## Crystals that contain germanium: calculated band gaps

Calculated with WC in Quantum ESPRESSO, the band gaps of 7 crystals that contain germanium are collected in the table below. Before these calculations, all structures were relaxed using r2SCAN. The mean atomic mass is not a calculated result. It follows directly from the formula.

| crystal | structure | band gap (eV) | mean atomic mass (u) |
|---|---|---|---|
| CoPt3Si3Ge | Pm | 0.000 | 100 |
| Ni3IrSi2Ge2 | Pm | 0.000 | 71 |
| TiGe2 | Fddd | 0.000 | 64 |
| SiGe3 | P-4m2 | 0.167 | 61 |
| GeSnO4 | P2_1/c | 1.059 | 43 |
| GeN2 | Pa-3 | 2.416 | 34 |
| SiGeO4 | P2_1/c | 3.067 | 27 |

As a general tendency, a larger band gap goes with a lower mean atomic mass in this table.